Take 6 crystals of space group Pmm2. Their extinction coefficient at 589 nm, reflectance at 589 nm and extinction coefficient at 193 nm were worked out with PBEsol in GPAW, and that is what the table shows. The mean atomic mass isn't a result of the calculations. It follows directly from the formula. Some of these crystals exist only on paper, and calculations of this kind don't show whether all of them can be made.

```
crystal     mean atomic mass (u)  extinction coefficient at 589 nm  reflectance at 589 nm (%)  extinction coefficient at 193 nm
ZnIn2SnSb4                   113                              1.65                         42                             2.024
GaInSbAs                      95                              1.52                         40                             2.218
TiAlAg6                       90                              4.61                         66                             1.749
AlGaSbAs                      73                              1.09                         41                             2.383
GaBSbAs                       69                              0.88                         41                             2.664
TiAlCu6                       57                              3.28                         55                             2.079
```

Looking across the table, a higher extinction coefficient at 589 nm tends to come with a lower extinction coefficient at 193 nm. An exception is TiAlCu6: its extinction coefficient at 589 nm is higher than that of ZnIn2SnSb4 (3.28 against 1.65), yet its extinction coefficient at 193 nm is higher (2.079 against 2.024). If you run down the column, GaBSbAs has the highest extinction coefficient at 193 nm at 2.664, and TiAlAg6 has the lowest at 1.749.